Screening results: formation energy and minimum direct gap for crystals that contain oxygen

The table below lists the formation energy and minimum direct gap of 8 crystals that contain oxygen, all calculated with r2SCAN in VASP 6.6.1.

\begin{tabular}{lrrr}
\hline
crystal & structure & formation energy (eV/atom) & minimum direct gap (eV) \\
\hline
Cs2K3LiTeO2 & P-4m2 & -1.2695 & 0.896 \\
NbInPb2O6 & P4/mmm & -1.9675 & 2.066 \\
KScSn2O6 & Pmm2 & -2.2238 & 2.293 \\
Ti2SnPbO6 & P4mm & -2.5444 & 2.372 \\
ZrHfGe2O8 & Amm2 & -2.5728 & 1.669 \\
Hf2TiGeO8 & P2 & -3.1980 & 3.509 \\
LuScSi2O7 & C2/c & -3.4890 & 5.041 \\
Zr2HfTiO8 & Amm2 & -3.6375 & 3.339 \\
\hline
\end{tabular}

Sorting the table by formation energy shows that the minimum direct gap mostly goes the other way, so a higher formation energy tends to go with a smaller minimum direct gap. Compare KScSn2O6 with ZrHfGe2O8: the formation energy is higher for KScSn2O6 (-2.2238 eV/atom against -2.5728 eV/atom), while the minimum direct gap is larger (2.293 eV against 1.669 eV). At the top of the range, the minimum direct gap of LuScSi2O7 is largest, at 5.041 eV. At the bottom sits Cs2K3LiTeO2, with 0.896 eV.